Crystals of space group C222 that contain selenium: minimum direct gap and volume per atom

Below are the minimum direct gap and volume per atom of 9 crystals of space group C222 that contain selenium. The values are results of PBE calculations carried out with VASP. The mean atomic mass is not a result of the calculations. It follows directly from the chemical formula.

| crystal | minimum direct gap (eV) | volume per atom (Å³) | mean atomic mass (u) |
|---|---|---|---|
| Mg6Te4SeS | 2.1 | 30.943 | 63.94 |
| Mg3Te2Se | 1.2 | 28.125 | 67.85 |
| Zn3SeS2 | 1.0 | 19.249 | 56.54 |
| Zn6Te4SeS | 0.9 | 26.812 | 84.48 |
| MgZnCd3Te4Se | 0.9 | 33.158 | 101.63 |
| ZnBeCd3Te4Se | 0.9 | 30.603 | 100.10 |
| ZnCd3PbTe4Se | 0.7 | 35.761 | 119.92 |
| Cd6Te4SeS | 0.5 | 33.286 | 107.99 |
| ZnCd3HgTe4Se | 0.2 | 33.591 | 119.26 |

The minimum direct gap is largest for Mg6Te4SeS (2.1 eV) and smallest for ZnCd3HgTe4Se (0.2 eV). There is a tendency for the mean atomic mass to be lower in crystals whose minimum direct gap is larger. This does not hold for Mg6Te4SeS and Zn3SeS2: Mg6Te4SeS has the larger minimum direct gap of the two, 2.1 eV compared with 1.0 eV, while its mean atomic mass of 63.94 u is higher than the 56.54 u of Zn3SeS2.